For this report I calculated the minimum direct gap and maximum zone-centre phonon frequency without LO shift of 18 crystals that contain aluminium, using vdW-DF-C09 in SIESTA, and the results are gathered in the table below.

| crystal | minimum direct gap (eV) | max. phonon at Γ, no LO shift (cm⁻¹) |
|---|---|---|
| LiAlO2 (R-3m) | 6.265 | 723.0 |
| AlP (wurtzite) | 2.387 | 435.4 |
| ScAlBi2O6 (R3) | 1.707 | 589.5 |
| AlN (zinc blende) | 4.180 | 650.5 |
| AlSb (wurtzite) | 1.100 | 323.7 |
| AlPSe4 (I-4) | 1.485 | 408.7 |
| AlGaSe5 (I-4) | 1.711 | 368.4 |
| Al2TeSe (R3m) | 1.281 | 446.8 |
| AlGa2P3 (Imm2) | 1.965 | 436.0 |
| ScAlIn2O6 (R3) | 2.755 | 631.1 |
| AlN (wurtzite) | 4.197 | 708.2 |
| AlN (P-6m2) | 1.445 | 841.6 |
| AlAs (zinc blende) | 1.979 | 360.1 |
| Ba2TaAlO6 (Fm-3m) | 3.574 | 781.5 |
| Ga3AlAs4 (P-43m) | 0.660 | 355.7 |
| AlSb (zinc blende) | 1.480 | 318.9 |
| AlGa2Sb3 (Imm2) | 0.342 | 315.4 |
| AlIn3As4 (P-43m) | 0.172 | 329.2 |

On the whole, crystals with a higher maximum zone-centre phonon frequency without LO shift also have a larger minimum direct gap, although the pattern is not perfect. AlN (P-6m2) goes against this. Its maximum zone-centre phonon frequency without LO shift is higher than that of AlP (841.6 cm⁻¹ against 435.4 cm⁻¹), yet its minimum direct gap is smaller (1.445 eV against 2.387 eV).

Looking at the maximum zone-centre phonon frequency without LO shift, the two ends of the range are AlN (P-6m2) at 841.6 cm⁻¹ and AlGa2Sb3 at 315.4 cm⁻¹. The 3 crystals that contain nitrogen have a mean maximum zone-centre phonon frequency without LO shift of 733.4 cm⁻¹, whereas the others have a mean of 454.9 cm⁻¹.